## Computed net spin moments per atom for crystals with the half-Heusler structure

This table brings together 10 crystals with the half-Heusler structure and their net spin moments per atom. The numbers come from PBEsol calculations run in FLEUR MaX-R8.1. The mean atomic mass is not a result of the calculations. It follows directly from the formula.

```
crystal,net moment per atom (μB),mean atomic mass (u)
MnPtSb,1.34,123.9
MnPdSb,1.35,94.4
CoRuSi,0.47,62.7
LiTbIn,2.05,93.6
VWSi,0.32,87.6
ErNiSb,0.94,115.9
MnAuSb,1.52,124.6
CoNiSi,0.42,48.6
MnCoSb,1.00,78.5
VNiSb,0.66,77.1
```

If you sort the crystals by mean atomic mass, the net spin moment per atom generally climbs along with it, if not at every single step. MnPtSb goes against this: its mean atomic mass is higher than that of LiTbIn (123.9 u against 93.6 u), yet its net spin moment per atom is smaller (1.34 μB against 2.05 μB). Of all the crystals in the table, LiTbIn has the largest net spin moment per atom at 2.05 μB, while VWSi has the smallest net spin moment per atom at 0.32 μB.